**Crystals that contain bismuth: formation energy, volume per atom and density**

What follows is a table of formation energy, volume per atom and density for 11 crystals that contain bismuth, computed with PBEsol in VASP.

\begin{tabular}{lrrr}
\hline
crystal & formation energy (eV/atom) & volume per atom (Å³) & density (g/cm³) \\
\hline
BiAsSe4 (I4\_1/a) & 0.0304 & 25.916 & 6.4 \\
Ta4Fe4Bi3Sb (P-43m) & -0.0424 & 17.795 & 13.2 \\
AgBiAsI (Pmc2\_1) & 0.1517 & 29.241 & 7.4 \\
LaNiBi (half-Heusler) & -0.7143 & 24.249 & 9.3 \\
InBiTeO (P4/nmm) & -0.5428 & 23.535 & 8.2 \\
AlBiO4 (P3\_121) & -1.5431 & 15.329 & 5.4 \\
V2RuBiO6 (R3) & -1.6103 & 10.919 & 7.7 \\
Ag5BiS4Cl2 (Amm2) & -0.1645 & 22.383 & 5.9 \\
V4AlGaBi2O16 (P1) & -2.1815 & 11.330 & 6.0 \\
Sr6BiAsN2 (Fm-3m) & -0.9381 & 26.815 & 5.2 \\
MnBiO3 (R3) & -1.4902 & 11.878 & 8.7 \\
\hline
\end{tabular}

AgBiAsI has the largest volume per atom here (29.241 Å³), and V2RuBiO6 the smallest (10.919 Å³). Crystals with a higher formation energy mostly have a larger volume per atom as well, though not in every case. Against the tendency, Ta4Fe4Bi3Sb and Sr6BiAsN2 stand the other way round in volume per atom: Ta4Fe4Bi3Sb has the higher formation energy (-0.0424 eV/atom vs. -0.9381 eV/atom), but a volume per atom of 17.795 Å³, which is smaller than 26.815 Å³.